## Density, bulk modulus and volume per atom for a set of crystals of two elements

The data cover 7 crystals of two elements. For each one the table gives the density, bulk modulus and volume per atom. We calculated them with TPSS, using VASP.

```
crystal    structure  density (g/cm³)  bulk modulus (GPa)  volume per atom (Å³)
MgO         P6_3/mmc              3.0                 130                 11.21
MgPb3     Cu3Au type              9.3                  44                 28.73
WS3        ReO3 type              4.5                 100                 25.60
WO3        ReO3 type              6.8                 243                 14.05
GaAs     zinc blende              5.2                  64                 23.31
WSe3       ReO3 type              5.8                  79                 30.01
MgAg3     Cu3Au type              8.3                  90                 17.46
```

In most cases, the volume per atom is smaller where the bulk modulus is higher. This is a tendency, not a rule. WS3 is an exception. Its bulk modulus is higher than that of GaAs (100 GPa against 64 GPa). Yet its volume per atom is larger: 25.60 Å³ against 23.31 Å³. Going down the group for one element, the volume per atom rises without a break: WO3 14.05 Å³, WS3 25.60 Å³, WSe3 30.01 Å³. WSe3 has the largest volume per atom in the table, 30.01 Å³. MgO has the smallest volume per atom, 11.21 Å³.